### Results for point defects in crystals that contain germanium: distance to the site's neighbours and change in volume per atom

For 17 point defects in crystals that contain germanium, the distance to the site's neighbours and change in volume per atom were computed at the r2SCAN+D3(BJ) level in the unnamed code and are listed here.

```
crystal	crystal structure	defect	mean distance to neighbours (Å)	change in volume (%)
GeBiTe3	P-31m	P-doped, cell of 30 atoms	2.304	-3.20
Si7GeC8	R3m	12.5% N	1.910	-0.69
Si3Ge3Sn2	P3m1	12.5% In	2.544	-0.36
HfGeSe	P4/nmm	Cl-doped, cell of 48 atoms	2.854	-0.09
SiGe13	R3m	2.56% Ga	2.420	-0.04
SiGe6Sn5	P31m	P-doped, cell of 36 atoms	2.569	0.02
Mo3Ge	Pm-3n	4.17% W	2.855	0.06
MgGeO3	R-3	Cu-doped, cell of 40 atoms	2.106	0.11
GeO2	P4_2/mnm	P-doped, cell of 48 atoms	1.750	0.28
Ti2SiGe	Pmmm	Al-doped, −1.2% biaxial strain in the (100) plane, cell of 32 atoms	2.744	0.39
Sc5Ge3	P6_3/mcm	Al-doped, cell of 32 atoms	2.985	0.75
ZnCu2GeS4	Pmn2_1	25% Ga	2.294	1.11
Cd2SiGeO6	R3	Ga-doped, cell of 40 atoms	1.977	1.57
TiSiGe	Fdd2	12.5% Zr	2.781	2.23
Ge	diamond	Na-doped, cell of 32 atoms	2.666	2.30
Ge3N4	I-43d	12.5% C	1.899	2.31
Si2GeC	Pmn2_1	25% B	2.001	2.33
```

Of the crystals in the table, Si2GeC with 25% B had the largest change in volume per atom (2.33 %) and P-doped GeBiTe3 the smallest change in volume per atom (-3.20 %). No clear trend linked the change in volume per atom to the distance to the site's neighbours in this set of crystals.